## Calculated defect formation energy, outward shift of the neighbours and maximum shift of a host atom of point defects in crystals that contain aluminium

For 9 point defects in crystals that contain aluminium, the defect formation energy, outward shift of the neighbours and maximum shift of a host atom were calculated with MACE-MPA-0 using MACE 0.3.16. The results are given in the table below.

| crystal | crystal structure | defect | defect formation energy (eV) | mean outward shift of neighbours (Å) | max. shift of a host atom (Å) |
|---|---|---|---|---|---|
| AlGa5N6 | Cm | Ga vacancy (site 4 of 5), cell of 35 atoms | 6.2 | 0.190 | 0.202 |
| LiAlO2 | P4_12_12 | Li vacancy, cell of 31 atoms | 3.9 | 0.133 | 0.167 |
| Al4NiRhRu2 | Pmm2 | Al vacancy (next to 6 Al, 2 Rh and 6 Ru), cell of 31 atoms | 3.7 | -0.019 | 0.065 |
| AlAg | R-3m | Al vacancy, cell of 31 atoms | 0.5 | -0.028 | 0.036 |
| Al2In3As3P2 | R3m | Al-on-In antisite (next to 4 As), cell of 30 atoms | -0.7 | -0.146 | 0.161 |
| AlN | wurtzite | Al vacancy, cell of 35 atoms | 8.4 | 0.232 | 0.334 |
| Al3Cu2 | P-3m1 | Al-on-Cu antisite, cell of 30 atoms | 1.0 | 0.052 | 0.122 |
| Y3Sc2AlN6 | P3m1 | Sc-on-Y antisite (site 2 of 3), cell of 36 atoms | -0.5 | -0.071 | 0.073 |
| AlGa2N3 | Cm | N vacancy (site 3 of 6), cell of 35 atoms | 3.4 | -0.109 | 0.131 |

Of the crystals in the table, the Al vacancy in AlN had the largest outward shift of the neighbours (0.232 Å) and the Al-on-In antisite in Al2In3As3P2 the smallest outward shift of the neighbours (-0.146 Å). The outward shift of the neighbours tended to be larger where the defect formation energy was higher, with some exceptions. The trend was broken by the N vacancy in AlGa2N3 and the Al vacancy in AlAg: although the defect formation energy was higher for the N vacancy in AlGa2N3 (3.4 eV) than for the Al vacancy in AlAg (0.5 eV), the outward shift of the neighbours of the N vacancy in AlGa2N3 was smaller, at -0.109 Å against -0.028 Å. All defects were neutral, and their energies refer to atoms exchanged with the pure elements.